Ionisation energy and minimum direct gap of films that contain potassium

Below, the ionisation energy and minimum direct gap of 7 films that contain potassium are shown. These values were obtained from PBEsol calculations in VASP.

```
crystal             crystal structure                     film  ionisation energy (eV)  minimum direct gap (eV)
KClO3(010)                     P2_1/m                    8.4 Å                   6.662                      5.1
KSbO3(11-20)                      R-3                    5.4 Å                   6.210                      2.5
KBiS2(11-20)                        –   10 Å, K at the surface                   4.383                      1.2
Rb2K3Bi5S10(11-20)                  –  10 Å, Rb at the surface                   4.173                      1.2
K4PdPt(11-20)                    R-3m                    8.0 Å                   3.091                      0.8
K4NiPtH4(110)                  P4/mmm                    8.5 Å                   2.418                      0.3
K4ZnAsP(11-20)                    R3m                    5.6 Å                   2.114                      0.6
```

A tendency is seen between minimum direct gap and ionisation energy. Where the minimum direct gap is larger, the ionisation energy is mostly higher too. K4ZnAsP(11-20) is an exception. Its minimum direct gap is larger than that of K4NiPtH4(110) (0.6 eV against 0.3 eV). Yet its ionisation energy, 2.114 eV, is lower than that of K4NiPtH4(110), 2.418 eV. Of all entries, the minimum direct gap of KClO3(010) is largest (5.1 eV). That of K4NiPtH4(110) is smallest (0.3 eV).